### A comparison of mean nearest-neighbour distance and surface energy across films with (110) faces

The table below lists the mean nearest-neighbour distance and surface energy of 10 films with (110) faces, as calculated with PET-OMat-S in UPET.

```
crystal         crystal structure    film  mean nearest-neighbour distance (Å)  surface energy (J/m²)
VNiSi(110)           half-Heusler   3.9 Å                                2.272                    2.0
IrMo(110)                    Pmma   7.1 Å                                2.616                    2.9
Al2NiAgRu(110)               I4mm   4.2 Å                                2.480                    1.6
AlWAs(110)                   I4mm  11.6 Å                                2.624                    1.5
Pb2SeS(110)                P4/mmm   9.0 Å                                2.956                    0.2
NaCl(110)               rock salt  14.1 Å                                2.784                    0.3
VRu(110)                CsCl type   4.2 Å                                2.488                    2.2
CrAlCo2(110)              Heusler   6.0 Å                                2.399                    2.3
LiZn(110)               CsCl type   8.6 Å                                2.663                    0.6
In(110)                       bcc  10.8 Å                                3.254                    0.3
```

Of the crystals listed, In(110) has the largest mean nearest-neighbour distance, at 3.254 Å, and VNiSi(110) the smallest mean nearest-neighbour distance, at 2.272 Å. The mean nearest-neighbour distance and the surface energy move in opposite directions in most cases, though not in every pair of crystals. IrMo(110) departs from this trend. Its mean nearest-neighbour distance is larger than that of VNiSi(110) (2.616 Å against 2.272 Å), yet its surface energy is higher (2.9 J/m² against 2.0 J/m²). IrMo(110) and AlWAs(110) have nearly the same mean nearest-neighbour distance, 2.616 Å and 2.624 Å, yet clearly different values of surface energy, 2.9 J/m² and 1.5 J/m².